We now look at 8 point defects in crystals that contain zinc. Their distance to the site's neighbours, change in volume per atom and substitution energy, as given below, come from SevenNet-0 calculations carried out in SevenNet.

| crystal | crystal structure | defect | mean distance to neighbours (Å) | change in volume (%) | substitution energy (eV) |
|---|---|---|---|---|---|
| MgZn2O3 | Pmm2 | Y-doped, cell of 48 atoms | 2.161 | 2.6 | -0.899 |
| MgZnO2 | P-4m2 | F-doped, cell of 32 atoms | 2.203 | 2.3 | 0.056 |
| Mg4ZnO5 | R-3m | Ag-doped, cell of 40 atoms | 2.292 | 1.8 | 5.834 |
| ZnHgC2O6 | R-3 | Bi-doped, cell of 40 atoms | 2.408 | 1.7 | -2.177 |
| ZnS | P6_3mc | As-doped, cell of 48 atoms | 2.555 | 1.1 | 2.797 |
| ZnSe | wurtzite | Ag-doped, cell of 36 atoms | 2.621 | 0.9 | 1.331 |
| ZnCdSi2P4 | I-4 | Au-doped, cell of 40 atoms | 2.443 | -0.8 | 0.232 |
| ZnSnP2 | I-42d | Se-doped, cell of 40 atoms | 2.425 | -1.2 | 0.832 |

There is a general tendency for the change in volume per atom to be smaller in crystals whose distance to the site's neighbours is larger. Not every pair follows this. Although As-doped ZnS has a larger distance to the site's neighbours than Se-doped ZnSnP2 (2.555 Å against 2.425 Å), its change in volume per atom is larger (1.1 % against -1.2 %). We treat the defects as neutral, and we take the pure elements as the reservoir for atoms that are added or removed.